Calculations with r2SCAN+rVV10 in the unnamed code gave the band gaps shown here. The table contains 8 crystals that contain oxygen. Unlike the other columns, the mean atomic mass is fixed by the formula.

| crystal | mean atomic mass (u) | band gap (eV) |
|---|---|---|
| La2O3 (P-3m1) | 65.2 | 4.2 |
| WO3 (P2_1/c) | 58.0 | 2.1 |
| LuAsO4 (I4_1/amd) | 52.3 | 4.7 |
| K2WO4 (C2/m) | 46.6 | 5.2 |
| ZrO2 (P4_2/nmc) | 41.1 | 4.6 |
| Ga2O3 (Cmcm) | 37.5 | 2.4 |
| Mg2ZnO3 (Immm) | 27.0 | 3.6 |
| K2CO3 (P6_3/mmc) | 23.0 | 4.1 |

No clear link between the mean atomic mass and the band gap appears in these data. Among these crystals, the band gap is largest for K2WO4 (5.2 eV). It is smallest for WO3 (2.1 eV).